### Calculated formation energy and net spin moment per atom of crystals of space group P-6m2

Using GPAW with PBE+D3(BJ), I obtained the formation energy and net spin moment per atom of 10 crystals of space group P-6m2, listed in the table below. The mean atomic mass in the table is not a result of the calculations but follows directly from the chemical formula. I should add that these results say nothing about whether each crystal can actually be made. Some have not been made and exist only on paper.

| crystal | formation energy (eV/atom) | mean atomic mass (u) | net moment per atom (μB) |
|---|---|---|---|
| ZrReS4 | -0.9192 | 68 | 0.03 |
| VW2MoS8 | -0.9862 | 64 | 0.07 |
| ReW3Se8 | -0.4415 | 114 | 0.03 |
| Re3WSe4S4 | -0.3877 | 99 | 0.02 |
| ReW3Se4S4 | -0.6117 | 98 | 0.04 |
| VAlS4 | -0.7530 | 34 | 0.20 |
| TaMnS4 | -0.8607 | 61 | 0.19 |
| MoPF | -0.5871 | 49 | 0.08 |
| VCrS4 | -0.8982 | 39 | 0.11 |
| YVSe4 | -0.7965 | 76 | 0.17 |

The smallest net spin moment per atom in this set is that of Re3WSe4S4 (0.02 μB), and the largest is that of VAlS4 (0.20 μB). Looking at the mean atomic masses and net spin moments per atom together, a higher mean atomic mass is mostly accompanied by a smaller net spin moment per atom. This does not hold for TaMnS4 and VCrS4. Although the mean atomic mass of TaMnS4 is higher (61 u compared with 39 u), its net spin moment per atom of 0.19 μB is larger than the 0.11 μB of VCrS4. I also find the tendency broken for YVSe4 and VW2MoS8. Here YVSe4 has a mean atomic mass of 76 u and VW2MoS8 one of 64 u, so the mean atomic mass of YVSe4 is higher, but the net spin moment per atom of YVSe4 is larger, at 0.17 μB against 0.07 μB. The mean net spin moment per atom is 0.03 μB among the 4 crystals that contain rhenium and 0.14 μB among the others.